### Sheets that contain molybdenum and their calculated ionisation energy and mean nearest-neighbour distance

The following values are calculated, not measured: ionisation energy and mean nearest-neighbour distance for 9 sheets that contain molybdenum, obtained with r2SCAN+rVV10 in VASP 6.6.1.

| crystal | form | ionisation energy (eV) | mean nearest-neighbour distance (Å) |
|---|---|---|---|
| MoO3 | 2 layers | 8.88 | 1.7588 |
| CdMoTeO6 | single layer | 8.29 | 1.8605 |
| Hg2MoO4 | 2 layers | 7.08 | 1.9059 |
| Mo2SeS3 | 2 layers | 5.89 | 2.4222 |
| WMoSe2S2 | single layer | 5.71 | 2.4450 |
| MoSe2 | single layer | 5.58 | 2.5297 |
| WMoSe4 | single layer | 5.46 | 2.5295 |
| WMoTe3Se | 2 layers | 5.16 | 2.6285 |
| MoTe2 | turned 180°, Te over Te | 5.08 | 2.7222 |

The largest mean nearest-neighbour distance in the table belongs to MoTe2 (2.7222 Å), and the smallest to MoO3 (1.7588 Å). There is a general tendency for the mean nearest-neighbour distance to be smaller in crystals whose ionisation energy is higher, with some departures. This does not hold for MoSe2 and WMoSe4. Although the ionisation energy of MoSe2 is higher (5.58 eV compared with 5.46 eV), its mean nearest-neighbour distance is larger (2.5297 Å compared with 2.5295 Å).